For 8 crystals of space group P-62m, the density and lattice parameter a below were computed with CHGNet 0.3.0 using the chgnet package. Mean atomic mass comes from the formula, not from the calculations.

| crystal | density (g/cm³) | a (Å) | mean atomic mass (u) |
|---|---|---|---|
| Co2NiRhP2 | 8.1 | 6.1201 | 56.9 |
| Sc3Se3N | 4.5 | 6.6679 | 55.1 |
| ZrMoP | 7.5 | 6.9096 | 72.7 |
| TaNb5N6 | 9.3 | 5.2280 | 60.8 |
| SrLi2HfGe2 | 5.7 | 7.0933 | 70.9 |
| ZrHf5N6 | 12.6 | 5.4656 | 89.0 |
| Pd2Si | 9.1 | 6.4381 | 80.3 |
| Mg4PBr5 | 3.1 | 7.8315 | 52.8 |

Where the lattice parameter a is larger, the density tends to be lower. The trend fails for ZrMoP against Sc3Se3N. With the larger lattice parameter a (6.9096 Å against 6.6679 Å), ZrMoP has the higher density (7.5 g/cm³ against 4.5 g/cm³).